The table below lists the mean nearest-neighbour distance and density of 13 crystals that contain mercury, as I calculated them with PET-OMat-S+D3(BJ) in UPET. The column with the mean atomic mass is taken from the formula, not from the calculations.

```
crystal	structure	mean atomic mass (u)	mean nearest-neighbour distance (Å)	density (g/cm³)
KHgSb	P6_3/mmc	120.48	3.11	5.9
Hg5TeSe2S2	R3m	135.26	2.63	7.7
ZnCdHgS3	P3m1	79.09	2.44	5.6
CdHgSeS	R3m	106.01	2.59	6.5
Ag2HgI4	I-4	131.99	2.82	6.1
Mg2ZnHgTe4	I-4	103.12	2.70	5.3
MgZnCdHgTe4	I-4	114.14	2.71	5.8
HgSCl	P2_1/m	89.37	2.37	5.9
Cu2HgSiTe4	I-42m	108.27	2.58	6.6
TiHgBi2O6	P4mm	76.24	2.01	8.3
Zn2BeHgTe4	P-4m2	106.35	2.59	6.3
HgSe	zinc blende	139.78	2.68	7.9
Hg4TeSeS2	P3m1	134.13	2.62	7.7
```

The mean nearest-neighbour distance of KHgSb, 3.11 Å, is the largest in the table, and that of TiHgBi2O6, 2.01 Å, is the smallest. As a rule, the mean nearest-neighbour distance and the mean atomic mass rise together in this table, though not in every case. I note KHgSb and HgSe as one departure from the rule. The mean nearest-neighbour distance of KHgSb (3.11 Å) is larger than that of HgSe (2.68 Å), and still its mean atomic mass, 120.48 u, is lower than 139.78 u.